Computed values of Poisson's ratio and Young's modulus for crystals that contain oxygen

For this report I calculated the Poisson's ratio and Young's modulus of 13 crystals that contain oxygen with PBE, using the unnamed code, and the results are collected in the table.

```
crystal     structure  Poisson's ratio  Young's modulus (GPa)
KSn2BiO6        Fm-3m             0.27                 202.76
Mg2Zn3CdO6       P31m             0.35                 104.80
SrLa2O4          Cmcm             0.38                  63.73
Ag4SO           P-43m             0.49                   4.05
Mg2ZrSiO6          R3             0.26                 219.35
Zr3HfO8          C222             0.39                 115.84
Lu2AlGaO6          R3             0.27                 195.88
CsTe2O6          R-3m             0.23                 162.00
BaSrTi2O6       Fm-3m             0.23                 265.95
ZnCdO2            R3m             0.39                  70.73
HfGeO4         P2_1/c             0.28                 268.83
BeAl2O4        P2_1/m             0.32                 173.01
WTeO6            P4mm             0.24                 278.61
```

Of all the crystals in the table, WTeO6 has the highest Young's modulus (278.61 GPa) and Ag4SO the lowest (4.05 GPa). As far as I can see, the Young's modulus tends to be lower where the Poisson's ratio is higher, with some exceptions. For HfGeO4 and CsTe2O6, the relation is reversed. The Poisson's ratio of HfGeO4 is higher (0.28 against 0.23), but its Young's modulus is higher (268.83 GPa against 162.00 GPa).